Each row of the table is one of 8 crystals that contain calcium, and the columns give the mean nearest-neighbour distance, electronic permittivity, formation energy and effective electron mass. All values come from calculations with r2SCAN+D3(BJ), run in the unnamed code.

| crystal | structure | mean nearest-neighbour distance (Å) | electronic relative permittivity | formation energy (eV/atom) | electron mass (mₑ) |
|---|---|---|---|---|---|
| SrCa2F6 | I4/mmm | 2.380 | 2.190 | -4.269 | 0.6 |
| Ba2SrCaNb2O9 | P-3m1 | 2.151 | 4.188 | -3.146 | 0.9 |
| CaMgSn2O6 | R3 | 2.067 | 3.608 | -2.447 | 0.3 |
| BaSrCa2Nb2O9 | P-3m1 | 2.096 | 3.710 | -3.109 | 0.8 |
| SrCa3Nb2O9 | P-3m1 | 2.078 | 3.708 | -3.065 | 0.7 |
| Ca2AlAgS4 | I-42m | 2.410 | 4.282 | -1.568 | 0.3 |
| CaBiAsO6 | P312 | 1.935 | 3.955 | -1.718 | 0.5 |
| CaMgAlAgS4 | I-4 | 2.373 | 4.396 | -1.460 | 0.3 |

CaMgAlAgS4 has the highest electronic permittivity in this set, 4.396, while SrCa2F6 has the lowest, 2.190. As a general tendency, the electronic permittivity is higher where the formation energy is higher. Compare CaMgSn2O6 with Ba2SrCaNb2O9. Although CaMgSn2O6 has the higher formation energy (-2.447 eV/atom, against -3.146 eV/atom for Ba2SrCaNb2O9), its electronic permittivity of 3.608 is lower than the 4.188 of Ba2SrCaNb2O9. The mean electronic permittivity is 3.449 for the 4 crystals that contain strontium and 4.060 for all the others.